Calculated maximum gap near the Fermi level and defect formation energy of point defects in crystals that contain phosphorus

This step of the workflow collects the maximum gap near the Fermi level and defect formation energy of 7 point defects in crystals that contain phosphorus, each calculated with PBEsol using VASP.

| crystal | crystal structure | defect | max. gap near the Fermi level (eV) | defect formation energy (eV) |
|---|---|---|---|---|
| AlGa5As3P3 | Cm | As-on-P antisite (site 1 of 3), cell of 36 atoms | 1.044 | 0.18 |
| Al2AsPO8 | I-4 | O interstitial, cell of 25 atoms | 3.250 | 1.74 |
| KPH2SO3 | Cm | O vacancy (next to 1 H), cell of 31 atoms | 4.618 | 3.69 |
| Al3BAs2P2 | P3m1 | O interstitial, cell of 33 atoms | 0.451 | -2.74 |
| Al2Ga3P5 | R3m | P-on-Ga antisite (site 2 of 3), cell of 30 atoms | 0.727 | 2.74 |
| Ga2InAsP2 | Imm2 | Ga-on-In antisite, cell of 30 atoms | 0.684 | -0.33 |
| Al2InP3 | P3m1 | P-on-In antisite, −2.4% biaxial strain in the (0001) plane, cell of 24 atoms | 0.480 | 1.39 |

Across most of the table, the crystals with a larger maximum gap near the Fermi level are also the ones with a higher defect formation energy. The P-on-Ga antisite in Al2Ga3P5 and the As-on-P antisite in AlGa5As3P3 are one counterexample. The maximum gap near the Fermi level of the As-on-P antisite in AlGa5As3P3 (1.044 eV) is larger than that of the P-on-Ga antisite in Al2Ga3P5 (0.727 eV), but the defect formation energy of the As-on-P antisite in AlGa5As3P3 (0.18 eV) is lower than that of the P-on-Ga antisite in Al2Ga3P5 (2.74 eV).

If only the 3 crystals that contain gallium are considered, the mean maximum gap near the Fermi level is 0.818 eV. The remaining crystals give a mean of 2.200 eV. The maximum gap near the Fermi level ranges from 0.451 eV for the O interstitial in Al3BAs2P2 to 4.618 eV for the O vacancy in KPH2SO3.